## Lithium interstitials: defect formation energy, maximum gap near the Fermi level and maximum shift of a host atom

We calculate the defect formation energy, maximum gap near the Fermi level and maximum shift of a host atom of 9 lithium interstitials. We use PBEsol and run the calculations in VASP 6.6.1. The table below shows the results.

```
crystal    crystal structure                             defect  defect formation energy (eV)  max. gap near the Fermi level (eV)  max. shift of a host atom (Å)
Sr2TaInO6               C2/m  Li interstitial, cell of 31 atoms                           2.2                                 3.5                          0.667
ZrHf2GeO8               P2/m  Li interstitial, cell of 25 atoms                          -0.6                                 2.4                          0.352
NaF                rock salt  Li interstitial, cell of 33 atoms                           2.0                                 6.1                          0.339
K2TaNbO6              P4/mmm  Li interstitial, cell of 31 atoms                          -0.5                                 1.8                          0.284
Cd6SeS5                   Cm  Li interstitial, cell of 25 atoms                          -0.1                                 0.8                          0.177
ScGaN2                  P3m1  Li interstitial, cell of 37 atoms                           1.2                                 2.0                          0.145
LaIO                  P4/nmm  Li interstitial, cell of 25 atoms                           0.8                                 3.4                          0.070
GaAlP2                   R3m  Li interstitial, cell of 33 atoms                           0.3                                 1.3                          0.067
Si3N4                 P6_3/m  Li interstitial, cell of 29 atoms                           2.0                                 4.2                          0.065
```

The maximum shift of a host atom neither rises nor falls in any clear way with the maximum gap near the Fermi level here.